Table of mean nearest-neighbour distance and minimum direct gap, films that contain copper

The table below lists mean nearest-neighbour distance and minimum direct gap for 9 films that contain copper. All values were calculated with PBEsol in SIESTA 5.4.2.

```
crystal         crystal structure    film  mean nearest-neighbour distance (Å)  minimum direct gap (eV)
Ba2CuO3(010)                 Immm   8.2 Å                                2.144                      0.6
CsCuO(100)                   Cmcm   5.9 Å                                2.146                      1.2
CuAsS(100)                   Pnma  11.3 Å                                2.260                      0.3
CuCl(110)             zinc blende   9.4 Å                                2.271                      1.4
CaCu2S2(11-20)              P-3m1   3.8 Å                                2.342                      1.9
InCuSeS(11-20)               P3m1   4.0 Å                                2.345                      1.2
GaCuSe2(110)                I-42d   3.9 Å                                2.374                      1.9
InCuTeS(11-20)                R3m   8.4 Å                                2.416                      0.2
SrCuSb(11-20)            P6_3/mmc   8.9 Å                                2.757                      0.9
```

The mean nearest-neighbour distance ranges from 2.144 Å for Ba2CuO3(010) to 2.757 Å for SrCuSb(11-20). Knowing the minimum direct gap of a crystal in this table does not help predict its mean nearest-neighbour distance.